Below are the longitudinal speed of sound, entropy at 298 K and shear modulus of 14 crystals of three elements, all calculated in VASP 6.6.1 at the PBEsol level.

| crystal | structure | longitudinal speed of sound (km/s) | entropy at 298 K (J/(K·mol of atoms)) | shear modulus (GPa) |
|---|---|---|---|---|
| KNaSe | half-Heusler | 3.556 | 42.1 | 8 |
| Li3AuO | Pm-3m | 4.024 | 23.8 | 37 |
| AlPS4 | I-4 | 4.438 | 25.0 | 16 |
| Mg2TeS | I-42d | 4.556 | 32.6 | 14 |
| NaNbSe2 | P6_3/mmc | 4.688 | 30.9 | 43 |
| ZnGa2S4 | I-4 | 4.792 | 28.5 | 31 |
| AlIn3P4 | P-4m2 | 5.256 | 29.5 | 35 |
| SrCo2Si2 | I4/mmm | 5.745 | 26.0 | 69 |
| ZrSiS | P4/nmm | 7.287 | 22.1 | 96 |
| CaTiO3 | R-3 | 7.844 | 17.9 | 63 |
| TiGaN2 | P4/mmm | 8.206 | 18.8 | 139 |
| Si4GeC3 | P-43m | 9.143 | 13.8 | 106 |
| TiNb2B6 | R-3m | 9.961 | 11.3 | 243 |
| ScB3N4 | P-43m | 10.112 | 9.2 | 71 |

Of all entries, ScB3N4 has the highest longitudinal speed of sound, at 10.112 km/s, while KNaSe has the lowest, at 3.556 km/s. In most pairs of crystals, the one with the higher shear modulus also has the higher longitudinal speed of sound. The trend fails for TiGaN2 against ScB3N4. With the higher shear modulus (139 GPa against 71 GPa), TiGaN2 has the lower longitudinal speed of sound (8.206 km/s against 10.112 km/s). The 3 crystals that contain titanium have a mean longitudinal speed of sound of 8.670 km/s, the others one of 5.782 km/s.